## Calculated elastic constant C33, elastic constant C13 and volume per atom of crystals of space group P4_2/mmc

The table below lists the elastic constant C33, elastic constant C13 and volume per atom of 16 crystals of space group P4_2/mmc, as calculated with PBEsol in the unnamed plane-wave code.

| crystal | C33 (GPa) | C13 (GPa) | volume per atom (Å³) |
|---|---|---|---|
| NiO | 462.8 | 177.6 | 9.578 |
| CuO | 371.8 | 144.0 | 10.666 |
| LiCuS | 122.0 | 55.9 | 13.901 |
| BaSrHfPbO6 | 289.4 | 74.7 | 14.684 |
| AlWMo2 | 498.9 | 127.1 | 14.989 |
| TiPtMo2 | 435.6 | 143.6 | 15.269 |
| ReW3 | 608.0 | 193.4 | 15.620 |
| NbPtMo2 | 467.9 | 152.0 | 15.751 |
| LiPbN | 118.8 | 50.6 | 16.564 |
| PdSe | 192.5 | 102.2 | 21.375 |
| LiPbP | 49.2 | 28.7 | 25.258 |
| AgSnAs | 48.3 | 35.9 | 25.449 |
| CuPbAs | 54.1 | 35.4 | 25.786 |
| LiPbAs | 45.3 | 26.7 | 27.211 |
| AgPbAs | 41.7 | 34.2 | 27.374 |
| SnSe | 142.0 | 32.5 | 29.188 |

On the whole, elastic constant C33 and elastic constant C13 move in the same direction across the table, although individual crystals depart from this. One departure from the trend concerns SnSe and AgSnAs. With an elastic constant C33 of 142.0 GPa, SnSe lies above AgSnAs at 48.3 GPa, but its elastic constant C13, 32.5 GPa, is lower than that of AgSnAs, 35.9 GPa.

The tendency is not followed by AlWMo2 and NiO either. For AlWMo2 the elastic constant C33 is 498.9 GPa and for NiO it is 462.8 GPa, so that AlWMo2 has the higher elastic constant C33. Its elastic constant C13, however, is lower: 127.1 GPa for AlWMo2 against 177.6 GPa for NiO. Along LiPbN 118.8 GPa, LiPbP 49.2 GPa, LiPbAs 45.3 GPa, where a single element descends its group, each step brings a decrease in the elastic constant C33.